# Mean nearest-neighbour distance and effective hole mass of single layers

We calculated mean nearest-neighbour distance and effective hole mass for 14 single layers with PBEsol, running VASP 6.6.1. The values follow.

| crystal | mean nearest-neighbour distance (Å) | hole mass (mₑ) |
|---|---|---|
| Zn3CdO4 | 1.9804 | 1.50 |
| CrCoCl6 | 2.2362 | 3.22 |
| NbIBrO | 2.2858 | 5.74 |
| AgBiP2Se6 | 2.3262 | 0.88 |
| Mo3Se2S4 | 2.4167 | 0.62 |
| Mo4TeSeS6 | 2.4253 | 0.65 |
| ZrPtS4 | 2.4338 | 1.13 |
| PtTeS | 2.5098 | 0.99 |
| HfS2 | 2.5267 | 0.24 |
| Zr3Se2S4 | 2.5751 | 0.18 |
| GeSnSe4 | 2.5931 | 0.37 |
| Hf2Se3S | 2.6001 | 0.17 |
| ZrHf2Se6 | 2.6545 | 0.16 |
| LaLuGeI2 | 3.0092 | 0.43 |

A larger mean nearest-neighbour distance tends to go with a smaller effective hole mass, with some exceptions. An exception is PtTeS. Its mean nearest-neighbour distance, 2.5098 Å, is larger than that of Mo3Se2S4, 2.4167 Å, but its effective hole mass, 0.99 mₑ, is larger than the 0.62 mₑ of Mo3Se2S4. NbIBrO and AgBiP2Se6 match in mean nearest-neighbour distance (2.2858 Å against 2.3262 Å) but not in effective hole mass (5.74 mₑ against 0.88 mₑ).